# Crystals that contain oxygen: refractive index and minimum direct gap

The table lists refractive index and minimum direct gap for 6 crystals that contain oxygen. We compute every value with PBEsol, running Quantum ESPRESSO 7.5.

```json
[
  {"crystal": "Hf3SnO8", "structure": "P-43m", "long-wavelength refractive index": 2.2, "minimum direct gap (eV)": 3.98},
  {"crystal": "MgO", "structure": "wurtzite", "long-wavelength refractive index": 1.7, "minimum direct gap (eV)": 3.38},
  {"crystal": "NaTaO3", "structure": "Pnma", "long-wavelength refractive index": 2.3, "minimum direct gap (eV)": 2.69},
  {"crystal": "Si3SnO8", "structure": "Cmmm", "long-wavelength refractive index": 1.9, "minimum direct gap (eV)": 3.37},
  {"crystal": "TiGeO3", "structure": "R-3", "long-wavelength refractive index": 2.5, "minimum direct gap (eV)": 1.51},
  {"crystal": "SrSnO3", "structure": "R-3", "long-wavelength refractive index": 2.0, "minimum direct gap (eV)": 3.25}
]
```

The table shows a clear tendency. Crystals whose minimum direct gap is larger mostly have a refractive index that is lower. Not every pair follows it. Hf3SnO8 has a minimum direct gap of 3.98 eV and Si3SnO8 one of 3.37 eV, but the refractive index of Hf3SnO8 is 2.2, which is higher than the 1.9 of Si3SnO8.